# Calculated Young's modulus and band gap of crystals that contain tellurium

The table below gives the Young's modulus and band gap of 8 crystals that contain tellurium. All values were calculated with rev-vdW-DF2 in CP2K 2026.2.

| crystal | structure | Young's modulus (GPa) | band gap (eV) |
|---|---|---|---|
| InTe | P6_3/mmc | 30 | 0.16 |
| CdTe | zinc blende | 33 | 0.48 |
| AlInTe2 | P-6m2 | 33 | 0.59 |
| BaTe | rock salt | 44 | 1.51 |
| WSnTe4 | P2/m | 49 | 0.00 |
| Hg5Te4Se | I4/mmm | 51 | 0.00 |
| Sn2TeS | P4/mmm | 67 | 0.00 |
| Pt3Te4Se2 | R3 | 78 | 0.00 |

In most cases, the crystals with a larger band gap are those with a lower Young's modulus. One exception is BaTe. Its band gap is larger than that of InTe (1.51 eV against 0.16 eV), and still its Young's modulus, at 44 GPa, is higher than that of InTe, at 30 GPa.